# Calculated density, mean nearest-neighbour distance and shear modulus of crystals that contain zinc

The following table gives the density, mean nearest-neighbour distance and shear modulus of 12 crystals that contain zinc, as calculated with SevenNet-0 in SevenNet.

| crystal | density (g/cm³) | mean nearest-neighbour distance (Å) | shear modulus (GPa) |
|---|---|---|---|
| Mn3Zn4Cu (Im-3m) | 7.434 | 2.6094 | 18.52 |
| ZnCuO2 (P4/mmm) | 6.785 | 2.1197 | 21.40 |
| ZnTe (P6_422) | 6.005 | 2.7198 | 14.08 |
| MgZn2Cd3O6 (P3m1) | 5.577 | 2.0639 | 25.01 |
| ZnCuO2 (F-43m) | 5.544 | 1.9760 | 23.36 |
| ZnCd2HgS4 (P1) | 5.164 | 2.4715 | 16.80 |
| MgZn2CdTe4 (Cm) | 4.988 | 2.7230 | 12.43 |
| Mg2Zn3CdO6 (C2) | 4.798 | 2.0132 | 37.33 |
| Zn5CdSe3S3 (Cm) | 4.675 | 2.4090 | 23.06 |
| Na2Zn3Te4 (P-43m) | 4.513 | 2.7963 | 10.03 |
| BaCaLiMgZn2 (Pm) | 3.544 | 3.0184 | 6.90 |
| KMg3ZnAsO3 (Amm2) | 2.976 | 2.1438 | 21.51 |

The highest shear modulus in the table was found for Mg2Zn3CdO6 (37.33 GPa), the lowest for BaCaLiMgZn2 (6.90 GPa). Crystals with a higher shear modulus generally had a smaller mean nearest-neighbour distance. This did not hold for Zn5CdSe3S3 and ZnCuO2 (P4/mmm). The shear modulus of Zn5CdSe3S3, 23.06 GPa, exceeded that of ZnCuO2 (P4/mmm), 21.40 GPa, but the mean nearest-neighbour distance of Zn5CdSe3S3 was larger, at 2.4090 Å against 2.1197 Å. A mean shear modulus of 25.72 GPa was found for the 5 crystals that contain oxygen, and one of 14.55 GPa for the rest. A similar shear modulus did not imply a similar mean nearest-neighbour distance: ZnCuO2 (F-43m) and Zn5CdSe3S3, with 23.36 GPa and 23.06 GPa, had a mean nearest-neighbour distance of 1.9760 Å and 2.4090 Å respectively.